## Comparison of crystals that contain indium by elastic constant C13, elastic constant C11 and mean nearest-neighbour distance

We calculated the elastic constant C13, elastic constant C11 and mean nearest-neighbour distance of 10 crystals that contain indium with PW91 in SIESTA and list the results below.

```
crystal      structure  C13 (GPa)  C11 (GPa)  mean nearest-neighbour distance (Å)
LuIn2Ge         P4/mmm      47.00         94                               3.0655
In2SbP             R3m      25.75         78                               2.6722
AlInO3             R3m     116.53        278                               1.9644
Ba3In2Cl2O5     I4/mmm      33.67        118                               2.4794
InP           wurtzite      32.27        105                               2.5885
AlIn2SbAs2       I-4m2      37.51         89                               2.6415
LuGaIn2         P4/mmm      46.39         94                               3.1517
ScInN2            R-3m      87.43        357                               2.2909
Sc2InN3         I4/mmm     116.89        370                               2.2331
AlIn2SbP2        I-4m2      42.96        105                               2.5649
```

Ordered by elastic constant C11, the crystals fall roughly into the same order of elastic constant C13. Ba3In2Cl2O5 is an exception: its elastic constant C11 is higher than that of LuIn2Ge (118 GPa against 94 GPa), yet its elastic constant C13 is lower (33.67 GPa against 47.00 GPa). Crystals that contain phosphorus, 3 in number, average 33.66 GPa in elastic constant C13, while the remainder average 69.35 GPa. Sc2InN3 has the highest elastic constant C13 in the table, at 116.89 GPa, and In2SbP the lowest, at 25.75 GPa.